# Crystals that contain hafnium: calculated minimum direct gaps

For 10 crystals that contain hafnium, we calculated the minimum direct gaps with PBE, using Quantum ESPRESSO. The results are given below. The mean atomic mass is not a calculated result but follows directly from the chemical formula.

```
crystal        structure  mean atomic mass (u)  minimum direct gap (eV)
ZrHfSn2O8           C2/m                 52.93                     2.11
HfCu4S4            I-42m                 62.32                     1.42
Ba3Zr2HfO9        P4/mmm                 61.13                     3.46
HfSi3O8             Cmmm                 32.56                     3.46
Ba4ZrHf3S2O10       P4mm                 70.01                     2.38
HfSnTe4              I-4                134.60                     0.58
ZrHfPb2O6           I4mm                 78.01                     2.68
Zr3HfSe8              P1                 90.33                     0.75
Sr2ZrHfO6           P4/m                 54.09                     3.71
HfGeN2O               Cc                 59.03                     3.31
```

Where the minimum direct gap is larger, the mean atomic mass is usually lower. Compared with ZrHfSn2O8, Ba3Zr2HfO9 has a larger minimum direct gap (3.46 eV against 2.11 eV) but a higher mean atomic mass (61.13 u against 52.93 u), contrary to the trend. The comparison of ZrHfPb2O6 with HfCu4S4 gives another counterexample. Of the two, ZrHfPb2O6 has the larger minimum direct gap, 2.68 eV against 1.42 eV. Its mean atomic mass, however, is higher than that of HfCu4S4, 78.01 u against 62.32 u. The largest minimum direct gap in the set belongs to Sr2ZrHfO6, at 3.71 eV, while HfSnTe4 has the smallest minimum direct gap, at 0.58 eV. The 7 crystals that contain oxygen have a mean minimum direct gap of 3.02 eV, compared with 0.92 eV for the others.